Here we report the density of states near the Fermi level and maximum shift of a host atom for 15 point defects in crystals that contain gold, all calculated with r2SCAN using VASP.

| crystal | crystal structure | defect | DOS within 0.4 eV of the Fermi level (states/eV per atom) | max. shift of a host atom (Å) |
|---|---|---|---|---|
| YAuPb | half-Heusler | Au-on-Y antisite, cell of 24 atoms | 0.27 | 0.042 |
| MgAu | CsCl type | Mg-on-Au antisite, cell of 32 atoms | 0.27 | 0.155 |
| AuPt | R-3m | Au vacancy, cell of 31 atoms | 0.68 | 0.087 |
| Au5Sn | R32 | Sn vacancy, cell of 23 atoms | 0.29 | 0.102 |
| Li2CdAu | Heusler | Cd-on-Au antisite, cell of 32 atoms | 0.28 | 0.067 |
| BeAu | P2_13 | Be-on-Au antisite, cell of 32 atoms | 0.20 | 0.166 |
| Cu3Au | Cu3Au type | Au vacancy, cell of 31 atoms | 0.29 | 0.076 |
| YAuSn | P6_3mc | Y-on-Au antisite, cell of 36 atoms | 0.28 | 0.200 |
| ZnAu | CsCl type | Au vacancy, cell of 31 atoms | 0.23 | 0.078 |
| CuAu3 | Cu3Au type | Au vacancy, cell of 31 atoms | 0.26 | 0.096 |
| CuAu7 | Fm-3m | Au vacancy (next to 12 Au), cell of 31 atoms | 0.27 | 0.065 |
| Ag6AuPd | P4/mmm | Ag-on-Au antisite, cell of 32 atoms | 0.24 | 0.011 |
| Au2Bi | cubic Laves | Bi vacancy, cell of 23 atoms | 0.32 | 0.140 |
| Au3Pt | Cu3Au type | Au vacancy, cell of 31 atoms | 0.45 | 0.099 |
| SrAuSi3 | I4mm | Sr vacancy, cell of 24 atoms | 0.31 | 0.089 |

The maximum shift of a host atom ranges from 0.011 Å for the Ag-on-Au antisite in Ag6AuPd to 0.200 Å for the Y-on-Au antisite in YAuSn. The maximum shift of a host atom varies without any clear dependence on the density of states near the Fermi level.